## Data on surface energy and mean nearest-neighbour distance for films with (11-20) faces

Using SIESTA with vdW-DF-cx, we calculated the surface energy and mean nearest-neighbour distance of 11 films with (11-20) faces, and the results are collected in the table.

```
crystal,crystal structure,film,surface energy (J/m²),mean nearest-neighbour distance (Å)
CuIr(11-20),R-3m,6.7 Å,3.1,2.56
Al2CuAgO4(11-20),P-6m2,7.3 Å,1.8,1.88
CuAg(11-20),R-3m,5.5 Å,1.6,2.58
LiCrSeS(11-20),R3m,7.2 Å,1.1,2.39
SrCd2SbP(11-20),P3m1,6.8 Å,0.8,2.77
KCaCO3F(11-20),P-6m2,10.3 Å,0.6,1.78
Li(11-20),R-3m,4.6 Å,0.6,3.03
InBP2(11-20),R3m,3.7 Å,0.4,2.08
GaInTe2(11-20),R-3m,8.5 Å,0.4,2.84
LiCl(11-20),wurtzite,7.9 Å,0.4,2.36
LiAgCl2(11-20),R3m,6.0 Å,0.3,2.41
```

Here, surface energy and mean nearest-neighbour distance show no consistent connection. Values of surface energy range from 0.3 J/m² for LiAgCl2(11-20) up to 3.1 J/m² for CuIr(11-20).